Listed are 10 crystals of 5 elements with their bulk modulus, Young's modulus, elastic constant C13 and formation energy, as calculated by PET-OMat-S in UPET 0.3.1.

<table>
<tr><th>crystal</th><th>structure</th><th>bulk modulus (GPa)</th><th>Young's modulus (GPa)</th><th>C13 (GPa)</th><th>formation energy (eV/atom)</th></tr>
<tr><td>TiTa2WC2N2</td><td>P3m1</td><td>289.55</td><td>393.3</td><td>226.7</td><td>-0.589</td></tr>
<tr><td>Mg2Ni4RhRuC2</td><td>I4/mmm</td><td>182.54</td><td>221.4</td><td>100.6</td><td>-0.180</td></tr>
<tr><td>LiFe3Co3Si2Ge2</td><td>R3m</td><td>157.70</td><td>195.3</td><td>77.5</td><td>-0.273</td></tr>
<tr><td>AlGa4B3As4N4</td><td>P3m1</td><td>117.11</td><td>184.7</td><td>44.0</td><td>-0.201</td></tr>
<tr><td>MgMn6AlGa2As3</td><td>P-6m2</td><td>115.59</td><td>175.2</td><td>41.0</td><td>-0.190</td></tr>
<tr><td>In4B4As3PN4</td><td>P3m1</td><td>110.44</td><td>169.3</td><td>39.8</td><td>-0.089</td></tr>
<tr><td>AlGaNi2Cu2Ru2</td><td>P4mm</td><td>178.66</td><td>157.6</td><td>154.1</td><td>-0.132</td></tr>
<tr><td>In2B2SbAsN2</td><td>R3m</td><td>94.95</td><td>130.0</td><td>41.5</td><td>0.011</td></tr>
<tr><td>TiAl2GaSb2As2</td><td>P-4m2</td><td>54.15</td><td>50.7</td><td>44.5</td><td>-0.199</td></tr>
<tr><td>MnCuAgSnSe4</td><td>I-4</td><td>49.82</td><td>42.7</td><td>42.4</td><td>-0.319</td></tr>
</table>

A higher bulk modulus mostly goes with a higher Young's modulus. An exception is seen for AlGaNi2Cu2Ru2 and AlGa4B3As4N4: AlGaNi2Cu2Ru2 has the higher bulk modulus of the two (178.66 GPa against 117.11 GPa), yet its Young's modulus is lower (157.6 GPa against 184.7 GPa).